Summary of computed band gap, effective hole mass and effective electron mass for crystals of three elements

We calculated the band gap, effective hole mass and effective electron mass of 8 crystals of three elements with r2SCAN+D3(BJ) as implemented in GPAW, and the values are collected in the table. The geometries used here were taken from earlier relaxations with PBEsol. The mean atomic mass in the table was obtained from the chemical formula and was not a result of the calculations.

| crystal | band gap (eV) | hole mass (mₑ) | electron mass (mₑ) | mean atomic mass (u) |
|---|---|---|---|---|
| CaBe2P2 (P-3m1) | 0.994 | 0.3 | 0.42 | 24 |
| GaBP2 (P-4m2) | 0.632 | 0.2 | 0.26 | 36 |
| AlIn3O6 (Cm) | 1.732 | 1.5 | 0.23 | 47 |
| Na6BiP (P-6m2) | 0.367 | 0.2 | 0.07 | 47 |
| Na2CuBr3 (P-3m1) | 2.007 | 2.2 | 0.30 | 58 |
| ZnCd3S4 (P-4m2) | 1.728 | 0.4 | 0.17 | 66 |
| Cd3HgS4 (P-4m2) | 1.084 | 0.3 | 0.12 | 83 |
| Cu4I3Cl (P-43m) | 1.415 | 0.5 | 0.22 | 84 |

Crystals with a larger band gap generally had a larger effective hole mass, although the trend was not strict. Compared with Cu4I3Cl, ZnCd3S4 had a larger band gap (1.728 eV against 1.415 eV) but a smaller effective hole mass (0.4 mₑ against 0.5 mₑ), contrary to the trend.